**Films with (100) faces: work function, surface energy and density of states near the Fermi level from calculations**

The table below lists 14 films with (100) faces with their work function, surface energy and density of states near the Fermi level. All of these values come from PBE calculations run in SIESTA.

```
crystal	crystal structure	film	work function (eV)	surface energy (J/m²)	DOS within 0.2 eV of the Fermi level (states/eV per atom)
Ni5Pd(100)	C2/m	18.6 Å	4.7	2.387	1.8
LaPd2Ge2(100)	I4/mmm	4.4 Å	3.8	1.143	0.8
ZrTi5N6(100)	C2/m	6.5 Å	2.9	1.548	0.4
IrO2(100)	rutile	6.8 Å	6.0	2.086	0.8
WMoSi2Ge2(100)	C2/m	12.1 Å	4.4	1.863	0.6
NiPdSi2(100)	Pmn2_1	8.5 Å	4.6	1.633	0.4
NiSi(100)	Pnma	10.4 Å	4.7	2.246	0.4
Hf2VC3(100)	C2/m	6.8 Å	3.8	1.596	0.3
TiTa2W3(100)	P2/m	11.2 Å	3.4	3.389	1.1
BaCoCuAs2(100)	I-4m2	4.1 Å	4.1	0.749	0.7
Sc2Ni2Sn(100)	P4/mbm	3.6 Å	2.7	1.616	0.8
TiVO4(100)	I-4m2	3.8 Å	4.8	0.444	0.6
InAu3(100)	Pmmn	7.2 Å	4.8	0.785	0.4
Mg4ZnPd(100)	C2/m	20.2 Å	2.5	0.887	0.3
```

Knowing the density of states near the Fermi level of a crystal here doesn't let you guess its work function. There is no clear pattern between them.